## Calculated work function and density of states near the Fermi level for films with (110) faces

Below are calculated work function and density of states near the Fermi level for 7 films with (110) faces. Method: PW91, program: GPAW with local orbitals. The crystal structures were relaxed with PBEsol beforehand.

| crystal | crystal structure | film | work function (eV) | DOS within 0.2 eV of the Fermi level (states/eV per atom) |
|---|---|---|---|---|
| AlFe(110) | CsCl type | 8.0 Å | 4.5 | 0.93 |
| Al3Ag2(110) | – | 7 Å, Ag at the surface | 4.4 | 0.35 |
| LiAg(110) | – | 11 Å, Li at the surface | 3.5 | 0.30 |
| Al3Fe2(110) | – | 7 Å, Fe at the surface | 4.7 | 0.93 |
| Al3In2(110) | – | 7 Å, In at the surface | 3.9 | 0.49 |
| Li3Zn2Ag5(110) | – | 11 Å, Zn at the surface | 4.3 | 0.35 |
| Al(110) | – | 7 Å, Al at the surface | 3.9 | 0.38 |

Al3Fe2(110) has the largest work function in the table at 4.7 eV, and LiAg(110) the smallest at 3.5 eV. On the whole, work function goes up with density of states near the Fermi level: where the density of states near the Fermi level is higher, the work function tends to be larger too. Al3In2(110) and Al3Ag2(110) go against this. Al3In2(110) has the higher density of states near the Fermi level of the two (0.49 states/eV per atom against 0.35 states/eV per atom), yet its work function is smaller: 3.9 eV against 4.4 eV.